This table lists the mean nearest-neighbour distance and density of 18 crystals that contain boron. The values were calculated with PET-OMAD-S+D3(BJ) in UPET. The mean atomic mass follows from the formula alone. No calculation was needed for it.

| crystal | mean nearest-neighbour distance (Å) | density (g/cm³) | mean atomic mass (u) |
|---|---|---|---|
| Ga2BSbAs2 (P3m1) | 2.2713 | 5.719 | 70 |
| Al2BAs3 (P3m1) | 2.2481 | 4.153 | 48 |
| BSb (zinc blende) | 2.2407 | 6.355 | 66 |
| B2SbAs (P-4m2) | 2.1195 | 5.949 | 55 |
| InBAsP (Pmn2_1) | 2.1122 | 5.312 | 58 |
| AlB3P4 (P-4m2) | 2.0090 | 2.898 | 23 |
| Al3In2BN6 (Cm) | 1.8137 | 5.159 | 34 |
| Sc2Al3BN6 (Cm) | 1.7985 | 3.510 | 22 |
| B6P5N (Cm) | 1.7780 | 3.149 | 19 |
| Al5BN6 (P31m) | 1.7528 | 3.366 | 19 |
| Zn3GaBN4 (Cc) | 1.7451 | 5.097 | 37 |
| Al5BN6 (R32) | 1.7275 | 3.423 | 19 |
| BaAlBO3F2 (P-62c) | 1.7265 | 4.649 | 33 |
| GaB5Sb3N3 (C2) | 1.6922 | 4.260 | 44 |
| AlBN2 (P-4m2) | 1.6843 | 3.437 | 16 |
| AlGaB2N4 (Cm) | 1.6577 | 4.443 | 22 |
| AlB2N3 (I-4m2) | 1.6373 | 3.497 | 15 |
| AlBN2 (P3m1) | 1.6351 | 3.373 | 16 |

Ga2BSbAs2 has a mean nearest-neighbour distance of 2.2713 Å. This is the largest mean nearest-neighbour distance in the table. AlBN2 (P3m1) has the smallest mean nearest-neighbour distance, at 1.6351 Å. The mean nearest-neighbour distance and the mean atomic mass seem to rise together. There may be exceptions to this. One exception can be seen when Sc2Al3BN6 is compared with GaB5Sb3N3. Sc2Al3BN6 has the larger mean nearest-neighbour distance, 1.7985 Å against 1.6922 Å. But its mean atomic mass is lower, 22 u against 44 u. GaB5Sb3N3 has a mean nearest-neighbour distance of 1.6922 Å, and AlBN2 (P-4m2) has 1.6843 Å. These are nearly the same. Their values of mean atomic mass, 44 u and 16 u, are clearly different. The calculations say nothing about whether a crystal can be made. Some of the crystals in this list are only on paper.